**Formation energy and band gap for crystals of 5 elements**

The table below lists the formation energy and band gap of 7 crystals of 5 elements, all calculated with MS2 in GPAW.

| crystal | structure | formation energy (eV/atom) | band gap (eV) |
|---|---|---|---|
| LaCeTa2SeS | P4mm | -0.6908 | 0.000 |
| Mg2Ge2SbAs2P | C2 | -0.2652 | 1.154 |
| AlGaInAsP2 | Pmm2 | -0.4329 | 1.682 |
| NaTiAgWO6 | R3 | -2.0719 | 1.718 |
| NaSrCO3F | P-6m2 | -2.3120 | 3.882 |
| KSrCO3F | P-6m2 | -2.4260 | 4.561 |
| RbSrCO3F | P-6m2 | -2.4317 | 4.642 |

Here the formation energy and the band gap tend to move in opposite directions. A case that runs against it is Mg2Ge2SbAs2P, whose formation energy of -0.2652 eV/atom exceeds the -0.6908 eV/atom of LaCeTa2SeS, while its band gap of 1.154 eV is larger than the value for LaCeTa2SeS, 0.000 eV. Averaged over the 4 crystals that contain oxygen, the formation energy is -2.3104 eV/atom, against -0.4630 eV/atom for the remaining crystals. The formation energy decreases steadily down the group: NaSrCO3F -2.3120 eV/atom, KSrCO3F -2.4260 eV/atom, RbSrCO3F -2.4317 eV/atom. The formation energy ranges from -2.4317 eV/atom for RbSrCO3F up to -0.2652 eV/atom for Mg2Ge2SbAs2P.